For 9 crystals of three elements, the table lists shear modulus and volume per atom. These are calculated values, obtained with PET-OMat-S in UPET.

```
crystal           shear modulus (GPa)  volume per atom (Å³)
Hg3TeS2 (P3m1)                     12                 30.17
Sc3GaN4 (R-3m)                    100                 11.10
SrRhGe3 (I4mm)                     27                 20.64
TiW3N2 (Imm2)                     110                 12.24
NbWMo2 (Heusler)                  103                 16.41
HfTa3O8 (C2/m)                     94                 12.19
Mn6FeCu (Pm-3)                     87                 11.15
MgAl3B8 (Fmmm)                    119                  8.72
MnCoSb4 (P2/m)                     52                 20.69
```

The table suggests that the shear modulus tends to be lower in crystals whose volume per atom is larger, at least as a rule. NbWMo2 goes against this: its volume per atom is larger than that of Mn6FeCu (16.41 Å³ against 11.15 Å³), yet its shear modulus is higher (103 GPa against 87 GPa). Of all the crystals here, Hg3TeS2 has the largest volume per atom (30.17 Å³) and MgAl3B8 the smallest (8.72 Å³).